**Crystals that contain chromium, calculated net spin moment per atom and formation energy**

Listed: 10 crystals that contain chromium, with their net spin moment per atom and formation energy from PBE+U calculations in VASP.

| crystal | structure | net moment per atom (μB) | formation energy (eV/atom) |
|---|---|---|---|
| MnCrAgF6 | P321 | 0.9 | −2.576 |
| Cr5Ag7O12 | C2 | 0.6 | −1.231 |
| CaCr2Ga2O7 | C2/c | 0.5 | −2.325 |
| Na5Cr2Ni4O12 | P-1 | 0.4 | −1.608 |
| CaCrGeO5 | C2/c | 0.2 | −2.487 |
| Rb3CrF7 | P4/mbm | 0.2 | −2.961 |
| Sr2CrGe2O8 | P4bm | 0.2 | −2.473 |
| Ba3Nb2CrO9 | P-3m1 | 0.1 | −3.127 |
| Rb2VCrF10 | Pmc2_1 | 0.0 | −3.028 |
| RbCrF4 | P4/mbm | 0.0 | −3.101 |

In most cases, the crystal with the higher formation energy also has the larger net spin moment per atom. Na5Cr2Ni4O12 and MnCrAgF6 go against this. Na5Cr2Ni4O12 has the higher formation energy (−1.608 eV/atom against −2.576 eV/atom), yet its net spin moment per atom is smaller: 0.4 μB against 0.9 μB. Formation energy: maximum −1.231 eV/atom (Cr5Ag7O12), minimum −3.127 eV/atom (Ba3Nb2CrO9).